The table below lists longitudinal speed of sound, transverse speed of sound, density of states near the Fermi level and shear modulus for 7 crystals with the rock-salt structure. All values were calculated with PBEsol in GPAW 26.7.0.

<table>
<tr><th>crystal</th><th>longitudinal speed of sound (km/s)</th><th>transverse speed of sound (km/s)</th><th>DOS within 0.2 eV of the Fermi level (states/eV per atom)</th><th>shear modulus (GPa)</th></tr>
<tr><td>LaSb</td><td>3.925</td><td>2.20</td><td>0.15</td><td>31</td></tr>
<tr><td>SiSn</td><td>4.353</td><td>2.06</td><td>0.52</td><td>24</td></tr>
<tr><td>ZnSe</td><td>4.570</td><td>2.47</td><td>0.33</td><td>40</td></tr>
<tr><td>InP</td><td>4.852</td><td>2.61</td><td>0.52</td><td>40</td></tr>
<tr><td>SiSb</td><td>5.043</td><td>2.90</td><td>0.42</td><td>48</td></tr>
<tr><td>ZrGe</td><td>5.210</td><td>2.69</td><td>0.25</td><td>50</td></tr>
<tr><td>GeC</td><td>7.114</td><td>4.18</td><td>0.41</td><td>120</td></tr>
</table>

There is no clear trend between the shear modulus and the density of states near the Fermi level here.